### Results for crystals of three elements: shear modulus and elastic constant C12

We computed shear modulus and elastic constant C12 with PBEsol in GPAW for 13 crystals of three elements, and the table gives the results.

| crystal | shear modulus (GPa) | C12 (GPa) |
|---|---|---|
| TiSi3C4 (P3m1) | 95.80 | 118.4 |
| SrPd2O6 (P-31m) | 32.36 | 107.7 |
| TaAgO3 (cubic perovskite) | 91.12 | 103.6 |
| NbCoPb (half-Heusler) | 67.87 | 96.7 |
| Lu3InN4 (P4/mmm) | 134.72 | 87.6 |
| Sc2ZnPd (Heusler) | 41.80 | 83.2 |
| Y4As2S3 (P-6m2) | 32.11 | 61.3 |
| LiCrS2 (P-3m1) | 44.19 | 47.2 |
| CuAuI2 (R3m) | 9.37 | 35.5 |
| Tl4SnS4 (P-43m) | 3.89 | 24.2 |
| Na3AsSe4 (I-43m) | 7.55 | 15.0 |
| NaBH4 (P4_2/nmc) | 13.06 | 10.2 |
| CsCdSb (P4/nmm) | 10.42 | 9.1 |

The highest shear modulus in the table belongs to Lu3InN4 (134.72 GPa), the lowest to Tl4SnS4 (3.89 GPa). There is a clear tendency in the table for a higher elastic constant C12 to come with a higher shear modulus.

Look at SrPd2O6 and Lu3InN4 to see that the rule is not strict: SrPd2O6 has a higher elastic constant C12 (107.7 GPa against 87.6 GPa), but a lower shear modulus (32.36 GPa against 134.72 GPa). A further counterexample: Tl4SnS4 has a higher elastic constant C12 than CsCdSb, 24.2 GPa compared with 9.1 GPa, and still its shear modulus (3.89 GPa) is lower than that of CsCdSb (10.42 GPa).